### Mean nearest-neighbour distance and surface energy across films with (110) faces that contain oxygen, computed values

For 10 films with (110) faces that contain oxygen we computed the mean nearest-neighbour distance and surface energy with MACE-MPA-0+D3(BJ) in MACE, and the results are collected in the table.

```
crystal	crystal structure	film	mean nearest-neighbour distance (Å)	surface energy (J/m²)
MgZnO2(110)	P4/mmm	6.4 Å	2.1246	1.13
Mg3Zn2O5(110)	I4/mmm	8.5 Å	2.1098	1.14
Mg4ZnO5(110)	I4/mmm	6.3 Å	2.1048	1.19
Sc2Si2O7(110)	C2/m	5.1 Å	1.7168	1.20
SnO2(110)	rutile	6.8 Å	2.0261	1.25
ZnO(110)	zinc blende	8.2 Å	1.9454	1.26
Lu2Si2O7(110)	C2/m	10.6 Å	1.7320	1.31
TiO2(110)	I4_1/amd	10.7 Å	1.8574	1.38
ZrSiO4(110)	I4_1/amd	7.0 Å	1.7322	1.45
Al4CO4(110)	Cmc2_1	9.6 Å	1.7832	2.19
```

In the mean nearest-neighbour distance column the two ends are MgZnO2(110) and Sc2Si2O7(110): MgZnO2(110) has the largest mean nearest-neighbour distance with 2.1246 Å, and Sc2Si2O7(110) the smallest mean nearest-neighbour distance with 1.7168 Å. If you compare two crystals from the table, the one with the larger mean nearest-neighbour distance usually has the lower surface energy. Compare TiO2(110) with Sc2Si2O7(110). Although TiO2(110) has a larger mean nearest-neighbour distance (1.8574 Å versus 1.7168 Å), its surface energy is higher (1.38 J/m² versus 1.20 J/m²). Al4CO4(110) and Lu2Si2O7(110) do not follow the tendency either. With 1.7832 Å for Al4CO4(110) and 1.7320 Å for Lu2Si2O7(110), the mean nearest-neighbour distance is larger for Al4CO4(110), while the surface energy is higher for Al4CO4(110), at 2.19 J/m² against 1.31 J/m².